Mean nearest-neighbour distance, electron affinity, ionisation energy and surface energy of films that contain nitrogen

Consider the 9 films that contain nitrogen in the table below, whose mean nearest-neighbour distance, electron affinity, ionisation energy and surface energy have been obtained from HSE06 calculations run in the unnamed code.

| crystal | crystal structure | film | mean nearest-neighbour distance (Å) | electron affinity (eV) | ionisation energy (eV) | surface energy (J/m²) |
|---|---|---|---|---|---|---|
| Sr2NF(001) | Fd-3m | 7.9 Å | 2.546 | 1.3 | 2.91 | 0.495 |
| SrN6(010) | Fddd | 14.4 Å | 1.376 | 1.6 | 6.35 | 0.311 |
| MgCN2(11-20) | P6_3/mmc | 8.1 Å | 1.442 | 1.6 | 5.92 | 0.738 |
| ZrZnN2(11-20) | P3m1 | 6.5 Å | 1.945 | 1.7 | 4.93 | 1.484 |
| CdCN2(11-20) | R-3m | 12.3 Å | 1.493 | 2.2 | 5.56 | 0.449 |
| Mg3N2(10-10) | P6_3/mmc | 6.0 Å | 2.026 | 2.5 | 3.92 | 1.327 |
| GeN2(001) | Pa-3 | 9.4 Å | 1.613 | 3.1 | 5.51 | 1.825 |
| Zn2GaNO2(100) | Cmc2_1 | 14.4 Å | 1.915 | 3.5 | 6.28 | 0.819 |
| Mg2SbN3(110) | Cmc2_1 | 15.4 Å | 1.982 | 3.7 | 6.16 | 1.762 |

Of all the crystals in the table, Mg2SbN3(110) has the largest electron affinity, 3.7 eV, and Sr2NF(001) the smallest, 1.3 eV. The electron affinity and the surface energy tend to rise together: where the electron affinity is larger, the surface energy is usually higher too.

CdCN2(11-20) and MgCN2(11-20) go against this tendency. CdCN2(11-20) has the larger electron affinity (2.2 eV against 1.6 eV), yet its surface energy is lower: 0.449 J/m² against 0.738 J/m². A second exception appears when Zn2GaNO2(100) is compared with ZrZnN2(11-20). Zn2GaNO2(100) has the larger electron affinity (3.5 eV against 1.7 eV), yet its surface energy of 0.819 J/m² is lower than the 1.484 J/m² found for ZrZnN2(11-20).